Calculated values for crystals of space group R-3m: formation energy and density of states near the Fermi level

Here we turn to 12 crystals of space group R-3m. Their formation energy and density of states near the Fermi level, as listed in the table, come from calculations with PBEsol performed in VASP 6.6.1.

```
crystal   formation energy (eV/atom)  DOS within 0.2 eV of the Fermi level (states/eV per atom)
Hf2Ta3N5                     -1.4492                                                       0.40
KNdTe2                       -1.3346                                                       1.68
ZrCrN2                       -1.2486                                                       0.21
Hf3MoC4                      -0.7842                                                       0.22
TaB2                         -0.6987                                                       0.11
Ta3Nb2C5                     -0.6623                                                       0.33
Cd5TeS4                      -0.4595                                                       0.14
TiRuSi4                      -0.3909                                                       0.38
Fe6Si                        -0.2156                                                       0.89
ZrCuH6                       -0.0465                                                       0.16
TiTa3                         0.0362                                                       1.56
Co3Ag2                        0.2648                                                       0.87
```

Ordering the crystals by formation energy does not bring any clear order into their values of density of states near the Fermi level. The density of states near the Fermi level ranges from 0.11 states/eV per atom for TaB2 to 1.68 states/eV per atom for KNdTe2.